## Crystals that contain aluminium: band gap and mean nearest-neighbour distance

This table summarizes band gap and mean nearest-neighbour distance of 8 crystals that contain aluminium, as computed at the RPBE level with VASP. Mean atomic masses follow directly from the chemical formulae and were not computed. Measured band gaps are usually larger than those obtained with RPBE. No conclusion on whether these crystals can be made follows from the calculations, and some have never been made.

| crystal | band gap (eV) | mean atomic mass (u) | mean nearest-neighbour distance (Å) |
|---|---|---|---|
| TaAl2 (P6_222) | 0.0 | 78.30 | 2.74 |
| AlPd (CsCl type) | 0.0 | 66.70 | 2.68 |
| Ti2NbAl5 (P4/mmm) | 0.0 | 40.44 | 2.81 |
| LuScAl2O6 (I-42m) | 3.1 | 36.99 | 1.95 |
| AlBAsN (R3m) | 0.4 | 31.68 | 1.81 |
| Al2O3 (R3m) | 4.0 | 20.39 | 1.89 |
| Na2AlBC2 (P-6m2) | 0.0 | 17.97 | 2.16 |
| AlBN2 (Cm) | 4.3 | 16.45 | 1.68 |

With 2.81 Å, the mean nearest-neighbour distance of Ti2NbAl5 is the largest in the set. At the other end, AlBN2 has 1.68 Å. In general, band gap falls as mean nearest-neighbour distance rises in this set. An exception is LuScAl2O6, whose mean nearest-neighbour distance of 1.95 Å exceeds that of AlBAsN (1.81 Å), yet whose band gap (3.1 eV) is larger than that of AlBAsN (0.4 eV).